# Data set: substitution energy and gap between filled and empty levels of rubidium-doped crystals

The data set covers 7 rubidium-doped crystals. Their substitution energy and gap between filled and empty levels are computed values, from r2SCAN calculations run in GPAW 26.7.0.

```
crystal    crystal structure                      defect  substitution energy (eV)  gap between filled and empty levels (eV)
BaSi2                 P4_332  Rb-doped, cell of 24 atoms                     1.436                                       0.0
KMgF3       cubic perovskite  Rb-doped, cell of 35 atoms                     0.174                                       8.3
K3NaCr2O8              P-3m1  Rb-doped, cell of 28 atoms                     0.095                                       3.2
KHF2                  I4/mcm  Rb-doped, cell of 32 atoms                     0.090                                       8.0
K4ZnAsP                  R3m  Rb-doped, cell of 28 atoms                     0.081                                       1.2
CsF                rock salt  Rb-doped, cell of 32 atoms                     0.047                                       6.1
CrAgSe2                  R3m  Rb-doped, cell of 28 atoms                    -1.220                                       0.5
```

The values of gap between filled and empty levels span from 0.0 eV (Rb-doped BaSi2) up to 8.3 eV (Rb-doped KMgF3). Within this table, gap between filled and empty levels and substitution energy show no clear relationship. Averaged over the 3 entries that contain fluorine, the gap between filled and empty levels is 7.5 eV, compared with 1.2 eV for the rest. Only neutral defects are included. Their energies are for atoms exchanged with the pure elements.